This section collects the change in volume per atom and distance to the site's neighbours of 9 point defects in crystals that contain antimony. Every value was obtained from r2SCAN calculations carried out in GPAW.

| crystal | crystal structure | defect | change in volume (%) | mean distance to neighbours (Å) |
|---|---|---|---|---|
| YPtSb | half-Heusler | 25% Ge | -1.69 | 2.80 |
| Ga4In2SbAs5 | P3m1 | 20% Si | -1.05 | 2.45 |
| In3SbAsP | Pm | 16.7% Cd | -0.92 | 2.63 |
| AlGa2Sb3 | P3m1 | 25% Zn | -0.83 | 2.63 |
| Al3SbAsP | P3m1 | 16.7% Si | -0.23 | 2.47 |
| Al2Ga3InSb6 | P3m1 | 25% Hg | 1.05 | 2.79 |
| RhSbS | P2_13 | 12.5% Cl | 1.43 | 2.60 |
| CoSb3 | Im-3 | 25% Ru | 2.35 | 2.60 |
| GaSb | zinc blende | 25% Cd | 4.05 | 2.75 |

Neither a rising nor a falling tendency of the distance to the site's neighbours with the change in volume per atom can be made out in these data.